### Results for crystals of space group P4/m that contain oxygen: minimum direct gap and lattice parameter a

Calculations with r2SCAN in the unnamed plane-wave code provided the minimum direct gap and lattice parameter a of 11 crystals of space group P4/m that contain oxygen, which are listed in the table below.

```
crystal    minimum direct gap (eV)  a (Å)
Te3SeO12                       0.2   5.12
Li2NbBiO6                      0.6   5.48
Li2BiSbO6                      1.2   5.46
Li2NbVO6                       1.2   5.21
MoTe3O12                       1.5   5.21
Li2TiWO6                       2.3   5.26
Li2WSiO6                       2.6   5.02
Li2HfWO6                       2.6   5.41
Li2TaNbO6                      2.9   5.38
Li2NbSbO6                      3.1   5.36
Li2WSnO6                       3.2   5.38
```

The lattice parameter a ranges from 5.02 Å for Li2WSiO6 to 5.48 Å for Li2NbBiO6. Within this set, the lattice parameter a does not follow the minimum direct gap in any clear way.

Calculations such as these cannot establish that every crystal here can be made, and some of the crystals exist only on paper.